### Calculated mean nearest-neighbour distance and electron affinity for single layers that contain selenium

Below are 10 single layers that contain selenium with their mean nearest-neighbour distance and electron affinity. All values were calculated with PBEsol using Quantum ESPRESSO 7.5.

| crystal | mean nearest-neighbour distance (Å) | electron affinity (eV) |
|---|---|---|
| Sn2TeSe | 2.84 | 3.826 |
| ZrSe2 | 2.67 | 5.198 |
| ZrHfSe4 | 2.66 | 5.158 |
| Sn4SeS3 | 2.62 | 3.457 |
| ZrHfTiSe6 | 2.59 | 5.282 |
| Hf3TiSe7S | 2.58 | 5.334 |
| ZrHf2Se2S4 | 2.56 | 5.160 |
| ZrSe3 | 2.55 | 5.001 |
| Pt2SnSe4S2 | 2.45 | 4.271 |
| MoSeS | 2.43 | 3.995 |

Hf3TiSe7S has the largest electron affinity (5.334 eV), while Sn4SeS3 has the smallest electron affinity (3.457 eV). The data show no evident relation between the electron affinity and the mean nearest-neighbour distance.